Calculated volume per atom and density of crystals of space group Pnma

Calculated with LDA in VASP, the volume per atom and density of 7 crystals of space group Pnma are collected in the table below. The mean atomic mass is not a calculated result. It follows directly from the formula.

| crystal | mean atomic mass (u) | volume per atom (Å³) | density (g/cm³) |
|---|---|---|---|
| BaZrS3 | 64.9 | 23.9 | 4.52 |
| Sb2S3 | 67.9 | 22.7 | 4.97 |
| GeSe | 75.8 | 21.4 | 5.89 |
| BaH2 | 46.4 | 17.3 | 4.46 |
| MgNiGe | 51.9 | 14.3 | 6.03 |
| RhSi | 65.5 | 13.3 | 8.18 |
| RuP | 66.0 | 13.0 | 8.46 |

By and large, volume per atom decreases as density increases across these crystals. One exception: Sb2S3 has the higher density (4.97 g/cm³ against 4.46 g/cm³ for BaH2), yet its volume per atom (22.7 Å³) is larger than that of BaH2 (17.3 Å³). Although Sb2S3 takes up more volume per atom than BaH2, its mean atomic mass of 67.9 u, against 46.4 u, is what makes it the denser of the two.